# Calculated refractive index, birefringence, minimum direct gap and entropy at 298 K of crystals that contain aluminium

Using PBEsol in VASP 6.6.1, I worked out the refractive index, birefringence, minimum direct gap and entropy at 298 K for 10 crystals that contain aluminium, and these calculated values make up the table below.

```
crystal             long-wavelength refractive index  birefringence, extraordinary less ordinary index  minimum direct gap (eV)  entropy at 298 K (J/(K·mol of atoms))
Al3InP4 (P-43m)                                  3.0                                            0.0000                    1.638                                  23.93
AlAgS2 (I-42d)                                   2.5                                           -0.0675                    1.832                                  31.18
AlAs (zinc blende)                               3.1                                            0.0000                    1.895                                  27.66
Al4AsP3 (R3m)                                    2.9                                           -0.0014                    2.119                                  22.59
LiAlTe2 (I-42d)                                  2.5                                            0.0662                    2.240                                  35.62
AlInO3 (R3c)                                     2.1                                           -0.0637                    2.395                                  16.02
AlInO3 (P6_3/mmc)                                2.0                                           -0.0518                    2.595                                  16.08
Ba2TaAlO6 (Fm-3m)                                2.2                                            0.0000                    3.568                                  20.18
Al3GaO6 (R3)                                     1.9                                           -0.0160                    4.862                                  11.96
AlN (rock salt)                                  2.3                                            0.0000                    5.653                                  10.29
```

Of the crystals in the table, LiAlTe2 has the highest entropy at 298 K (35.62 J/(K·mol of atoms)) and AlN has the lowest entropy at 298 K (10.29 J/(K·mol of atoms)). On the whole, crystals with a higher entropy at 298 K have a smaller minimum direct gap, although the pattern is not perfect. LiAlTe2 and Al3InP4 are a case where the tendency fails, since LiAlTe2 has the higher entropy at 298 K (35.62 J/(K·mol of atoms) compared with 23.93 J/(K·mol of atoms)) but a minimum direct gap that is larger (2.240 eV compared with 1.638 eV). Another case that does not fit is Ba2TaAlO6 against AlInO3 (R3c). Although Ba2TaAlO6 has the higher entropy at 298 K, at 20.18 J/(K·mol of atoms) rather than 16.02 J/(K·mol of atoms), its minimum direct gap of 3.568 eV is larger than the 2.395 eV calculated for AlInO3 (R3c). The 4 crystals that contain oxygen have a mean entropy at 298 K of 16.06 J/(K·mol of atoms), whereas the others have a mean of 25.21 J/(K·mol of atoms).